## Calculated densities of states near the Fermi level for crystals that contain palladium

The densities of states near the Fermi level of 17 crystals that contain palladium were calculated with LDA in GPAW and are gathered in the table that follows. Before these calculations, each structure was relaxed with PBE. Mean atomic masses are listed for reference. They follow from the formulas rather than from the calculations.

| crystal | structure | mean atomic mass (u) | DOS within 0.2 eV of the Fermi level (states/eV per atom) |
|---|---|---|---|
| PdPt3 | Cu3Au type | 172.91 | 1.90 |
| PdPtGe | P-62m | 124.71 | 0.25 |
| PdIrGe | P-62m | 123.76 | 0.66 |
| Co2Ni2PdPt3 | Pmm2 | 115.86 | 1.50 |
| Ag3Pd3Sn2 | Pmm2 | 110.04 | 0.42 |
| PdTeSe | C2/m | 104.33 | 0.46 |
| MnNiPdPt | Pmmm | 103.78 | 1.09 |
| PdIrSi2 | Pmn2_1 | 88.70 | 0.19 |
| NiCuPdSn | F-43m | 86.84 | 0.50 |
| CoPd | P3m1 | 82.68 | 1.00 |
| NiPdGe2 | Pmm2 | 77.59 | 0.30 |
| TiPd | Pmma | 77.14 | 1.23 |
| Co2Pd | CdI2 type | 74.76 | 0.92 |
| Fe2CoNi3Pd2 | Pmm2 | 69.94 | 0.79 |
| Al4PdIr | P4/mmm | 67.76 | 0.44 |
| NiPdSi2 | P2_1/m | 55.32 | 0.35 |
| Al4CuPd | P4/mmm | 46.32 | 0.35 |

Within this table there is no discernible connection between the mean atomic mass and the density of states near the Fermi level. Not all of the crystals listed here are necessarily accessible in practice, since calculations of this kind do not settle that question, and some exist only on paper.